## Electron affinity and ionisation energy for a set of sheets that contain indium

Each row is one of 7 sheets that contain indium. The columns give the electron affinity and ionisation energy. These are calculated values, obtained with r2SCAN in VASP 6.6.1. Structure relaxation was done with PBE+D3(BJ) prior to the calculations listed here.

| crystal | form | electron affinity (eV) | ionisation energy (eV) |
|---|---|---|---|
| InTe | parallel, Te over Te | 3.884 | 5.4 |
| In2Te5 | 2 layers | 4.054 | 5.2 |
| In6Te3Se2S | single layer | 4.212 | 5.4 |
| InS | single layer | 4.328 | 6.7 |
| InSe | 3 layers | 4.516 | 5.8 |
| MgIn2Se4 | 2 layers | 4.571 | 5.6 |
| InAgI4 | 2 layers | 4.954 | 5.8 |

As a rule of thumb, a larger electron affinity comes with a higher ionisation energy in this table. Some crystals do not follow it. The trend does not hold for MgIn2Se4 and InS. Electron affinity: 4.571 eV for MgIn2Se4, 4.328 eV for InS. Ionisation energy: 5.6 eV for MgIn2Se4, 6.7 eV for InS. So MgIn2Se4 has the larger electron affinity, but its ionisation energy is lower. The 3 crystals that contain tellurium have a mean ionisation energy of 5.3 eV. The others have a mean of 6.0 eV. The highest ionisation energy belongs to InS (6.7 eV). The lowest ionisation energy belongs to In2Te5 (5.2 eV).